Here we turn to 12 crystals of space group C2/m. Their formation energy, density and mean nearest-neighbour distance, as listed in the table, come from calculations with PBE performed in the unnamed plane-wave code. Only the mean atomic mass is independent of the calculations. It is obtained from the formula of each crystal.

```
crystal      mean atomic mass (u)  formation energy (eV/atom)  density (g/cm³)  mean nearest-neighbour distance (Å)
Hf2Ta5N7                     97.1                     -1.0771           14.593                               2.1979
Zn6HgO7                      50.3                     -1.0705            7.471                               2.1294
Co4IrSi10                    47.3                     -0.4642            5.880                               2.3221
Ir3RuSi8                     75.2                     -0.4308            8.045                               2.4613
PdBi2                       174.8                     -0.2360           11.087                               2.8853
Al4Co3                       40.7                     -0.2253            4.742                               2.4043
Hf2V2WMo                    123.1                     -0.1277           11.854                               2.7682
Sb2As2Te3S3                  87.2                     -0.0777            5.058                               2.6573
Ni3Pt2                      113.2                     -0.0720           14.501                               2.5724
CsYZn8                       74.5                     -0.0571            4.893                               2.7626
IrRu2                       131.5                     -0.0377           15.586                               2.6500
Bi3Sb4I3                    149.5                     -0.0222            6.550                               3.0633
```

- The mean nearest-neighbour distance ranges from 2.1294 Å for Zn6HgO7 to 3.0633 Å for Bi3Sb4I3.
- The table shows a general tendency for the mean nearest-neighbour distance to rise with the formation energy, even if individual crystals depart from it.
- A comparison of Ni3Pt2 with PdBi2 runs the other way. With -0.0720 eV/atom against -0.2360 eV/atom, the formation energy of Ni3Pt2 is higher, while its mean nearest-neighbour distance, 2.5724 Å against 2.8853 Å, is smaller.
- A further exception is provided by IrRu2 and Hf2V2WMo. Although IrRu2 has the higher formation energy (-0.0377 eV/atom against -0.1277 eV/atom), its mean nearest-neighbour distance is smaller than that of Hf2V2WMo (2.6500 Å against 2.7682 Å).

With PBE, volumes usually come out a little too large, and densities a little too low as a result.